The following table holds density and formation energy of 16 crystals of three elements, as computed with PET-OMat-S in UPET.

\begin{tabular}{lrrr}
\hline
crystal & structure & density (g/cm³) & formation energy (eV/atom) \\
\hline
In6Sb5As & P3m1 & 5.37 & -0.12 \\
AlIn2P3 & P-3m1 & 4.97 & -0.08 \\
ZrSi4C5 & R3m & 3.76 & -0.11 \\
Ta2AlC & R3m & 11.46 & -0.55 \\
Zn3HgSe4 & P-4m2 & 5.85 & -0.57 \\
Sc3GaN4 & Pm & 4.12 & -1.43 \\
WMoC & P2\_12\_12 & 12.84 & -0.12 \\
MnFe2Co & P-6m2 & 9.13 & 0.04 \\
BaMg2As2 & P-3m1 & 4.03 & -0.94 \\
MnAlGe & P4/nmm & 5.76 & -0.23 \\
LuMn6Sn6 & P6/mmm & 8.75 & -0.15 \\
HfCr4C5 & R-3m & 8.02 & -0.03 \\
CoNiSi2 & P4mm & 6.30 & -0.45 \\
TiNbCo4 & R-3m & 8.37 & -0.23 \\
Hf2Cr3N5 & I4/mmm & 9.42 & -0.97 \\
VCrN2 & P6\_3/mmc & 6.47 & -0.90 \\
\hline
\end{tabular}

The density is highest for WMoC (12.84 g/cm³) and lowest for ZrSi4C5 (3.76 g/cm³). We find no clear link between the density and the formation energy for these crystals. For the 4 entries that contain carbon, the mean density comes to 9.02 g/cm³. The other entries give 6.54 g/cm³.